**Calculated densities of states near the Fermi level for crystals of space group I4/m**

Calculations with r2SCAN in the unnamed plane-wave code were carried out for 11 crystals of space group I4/m, and the resulting densities of states near the Fermi level are collected in the table. The crystal structures had been relaxed beforehand with PBEsol, a different method from the one used here. The mean atomic mass in the table is not a result of the calculations but follows directly from the formula.

```
crystal	mean atomic mass (u)	DOS within 0.2 eV of the Fermi level (states/eV per atom)
Sr2HfTaO6	63	0.217
Sr2ZrRuO6	46	0.257
Nb5CN4	53	0.364
V5S4	43	0.557
Sr2RuGeO6	44	0.300
Sr2TiRuO6	42	0.203
Sr2NbRuO6	47	0.295
Sr2TiMoO6	42	0.317
Sr2HfRuO6	55	0.268
Ta5As4	134	0.325
Mo5As4	87	0.418
```

No consistent tendency linking mean atomic mass to density of states near the Fermi level can be made out from these data. Of all entries, V5S4 has the highest density of states near the Fermi level, at 0.557 states/eV per atom, while Sr2TiRuO6 has the lowest density of states near the Fermi level, at 0.203 states/eV per atom. The series Sr2TiRuO6 0.203 states/eV per atom, Sr2ZrRuO6 0.257 states/eV per atom, Sr2HfRuO6 0.268 states/eV per atom differs only in one element, taken from successive rows of the same group. The density of states near the Fermi level rises steadily along it.